### Comparing films with (010) faces by electron affinity, ionisation energy and band gap

Here the calculated electron affinity, ionisation energy and band gap are shown for 14 films with (010) faces. The values come from PBEsol calculations carried out in VASP. The calculations start from structures that were relaxed earlier with PBE.

| crystal | crystal structure | film | electron affinity (eV) | ionisation energy (eV) | band gap (eV) |
|---|---|---|---|---|---|
| Li4SiGeS6(010) | Cm | 5.9 Å | 3.4 | 5.8 | 2.4 |
| BiSbTe2S(010) | C2/m | 8.4 Å | 4.1 | 5.0 | 0.9 |
| BaSeS(010) | Cc | 9.9 Å | 3.2 | 4.4 | 1.2 |
| TeO2(010) | P2_12_12_1 | 7.7 Å | 3.0 | 5.9 | 3.0 |
| MgV2O6(010) | C2/m | 3.5 Å | 5.0 | 7.4 | 2.4 |
| Ge2TeS(010) | Cm | 8.1 Å | 4.1 | 5.0 | 0.9 |
| Si7Ge(010) | Cmm2 | 19.0 Å, H-capped | 4.0 | 4.4 | 0.4 |
| Al2AsP(010) | Cm | 9.9 Å | 4.7 | 5.5 | 0.8 |
| HfSiO4(010) | Cmmm | 9.8 Å | 5.8 | 6.8 | 1.0 |
| LiBC5(010) | Amm2 | 7.6 Å | 4.7 | 5.3 | 0.6 |
| SnSiO4(010) | Cmmm | 13.0 Å | 6.0 | 7.3 | 1.4 |
| HfSnO4(010) | Cmmm | 13.8 Å | 5.7 | 7.3 | 1.6 |
| SiO2(010) | Pna2_1 | 14.2 Å | 4.5 | 8.1 | 3.6 |
| Sc3AlN4(010) | C2/m | 7.8 Å | 2.9 | 3.5 | 0.6 |

Looking at the ionisation energy column, SiO2(010) comes out on top with 8.1 eV and Sc3AlN4(010) at the bottom with 3.5 eV. The band gap mostly follows the ionisation energy, so that a higher ionisation energy tends to come with a larger band gap. BaSeS(010) and Al2AsP(010) are one counterexample. The ionisation energy of Al2AsP(010) (5.5 eV) is higher than that of BaSeS(010) (4.4 eV), but the band gap of Al2AsP(010) (0.8 eV) is smaller than that of BaSeS(010) (1.2 eV). Among the crystals, 6 contain oxygen. Their mean ionisation energy is 7.1 eV, compared with 4.9 eV for the remaining ones.